Calculations with PBE in VASP gave the densities shown below for 11 crystals with the fluorite structure that contain selenium. No calculation is needed for the mean atomic mass, which follows from the formula. With PBE, volumes usually come out slightly above measured values, which makes densities slightly too low.

```
crystal  density (g/cm³)  mean atomic mass (u)
YbSe2               6.67                   110
SnSe2               5.62                    92
GaSe2               5.49                    76
SiSe2               4.78                    62
PtSe2               9.43                   118
PbSe2               6.70                   122
GeSe2               5.23                    77
WSe2                9.49                   114
AsSe2               5.42                    78
EuSe2               6.00                   103
MoSe2               6.82                    85
```

Of all entries, WSe2 has the highest density (9.49 g/cm³). The lowest belongs to SiSe2 (4.78 g/cm³). Most crystals with a higher density also show a higher mean atomic mass. The tendency does not hold for WSe2 and PbSe2. Although WSe2 has the higher density, 9.49 g/cm³ against 6.70 g/cm³, its mean atomic mass of 114 u is lower than the 122 u of PbSe2. Volume per atom: 30.2 Å³ for PbSe2, 19.9 Å³ for WSe2. This explains why PbSe2 is less dense than WSe2 despite its heavier atoms, as density equals mean atomic mass over volume per atom.